For 18 films that contain germanium, the surface energy, mean nearest-neighbour distance and work function given below were calculated with PBEsol using Quantum ESPRESSO.

| crystal | crystal structure | film | surface energy (J/m²) | mean nearest-neighbour distance (Å) | work function (eV) |
|---|---|---|---|---|---|
| Hf2Ge(101) | I4/mcm | 8.2 Å | 2.20 | 2.7400 | 3.7 |
| Ti2SiGe(010) | P-6m2 | 5.2 Å | 1.82 | 2.5079 | 3.9 |
| TiNiGe(001) | Pnma | 3.5 Å | 2.27 | 2.3959 | 3.9 |
| TiSiGe(100) | Fdd2 | 3.7 Å | 1.86 | 2.4838 | 4.0 |
| TiGe2(001) | Fddd | 13.1 Å | 1.76 | 2.6046 | 4.1 |
| ZrGe2(001) | Cmcm | 5.7 Å | 1.54 | 2.6331 | 4.2 |
| HfTiCu2Ge2(100) | I4mm | 3.7 Å | 2.15 | 2.5214 | 4.2 |
| TiWSi2Ge2(110) | F222 | 4.1 Å | 1.97 | 2.4687 | 4.3 |
| ZrPtGe2(100) | Pmn2_1 | 6.1 Å | 1.34 | 2.6292 | 4.4 |
| ZrNiGe2(100) | Pmn2_1 | 3.9 Å | 1.41 | 2.4647 | 4.5 |
| CoNiSi2Ge2(11-20) | R-3m | 3.9 Å | 1.42 | 2.2776 | 4.6 |
| Si4GeC(110) | P-1 | 9.2 Å | 1.90 | 2.0037 | 4.6 |
| PdGe(100) | Pnma | 8.6 Å | 1.57 | 2.4834 | 4.7 |
| NiGe(11-20) | R-3m | 9.8 Å | 0.96 | 2.3887 | 4.7 |
| CoPdGe2(100) | P2_1 | 9.5 Å | 1.32 | 2.3784 | 4.7 |
| RuGe(001) | P2_13 | 4.8 Å | 1.54 | 2.3909 | 4.8 |
| Ni2Ge(11-20) | P6_3/mmc | 6.0 Å | 1.61 | 2.3834 | 4.9 |
| NiPtSiGe(110) | P4mm | 9.5 Å | 0.78 | 2.3490 | 4.9 |

Of all entries, the largest mean nearest-neighbour distance belongs to Hf2Ge(101) (2.7400 Å) and the smallest mean nearest-neighbour distance to Si4GeC(110) (2.0037 Å). Crystals with a larger mean nearest-neighbour distance generally have a smaller work function. One departure from the trend concerns ZrPtGe2(100) and TiNiGe(001). The mean nearest-neighbour distance is 2.6292 Å for ZrPtGe2(100) and 2.3959 Å for TiNiGe(001), while the work function is 4.4 eV and 3.9 eV respectively, so the work function of ZrPtGe2(100) is larger. A close match in mean nearest-neighbour distance between TiNiGe(001) (2.3959 Å) and RuGe(001) (2.3909 Å) does not extend to the work function, which is 3.9 eV and 4.8 eV respectively.